Calculations with LDA in GPAW 26.7.0 gave the ionisation energy, band gap and electron affinity of 7 single layers. The table shows the results. These calculations start from structures relaxed beforehand with PBE.

```
crystal     ionisation energy (eV)  band gap (eV)  electron affinity (eV)
WMo2S6                         6.1            1.7                     4.4
WMoTe2S2                       5.2            1.2                     4.0
Sb2Te3                         5.0            0.7                     4.3
Sb2Se3                         5.3            0.7                     4.5
Hf4Se5S3                       5.9            0.5                     5.4
MnCu2Br6                       6.0            0.2                     5.8
CrMoGe2Te6                     5.2            0.0                     5.1
```

The smallest electron affinity belongs to WMoTe2S2 (4.0 eV). The largest belongs to MnCu2Br6 (5.8 eV). There is an inverse trend between the electron affinity and the band gap. Crystals with a larger electron affinity mostly show a smaller band gap. An exception is WMo2S6. Its electron affinity of 4.4 eV is larger than the 4.0 eV of WMoTe2S2. Its band gap of 1.7 eV is larger than the 1.2 eV of WMoTe2S2. The 3 crystals that contain tellurium have a mean electron affinity of 4.5 eV. The others have a mean of 5.0 eV.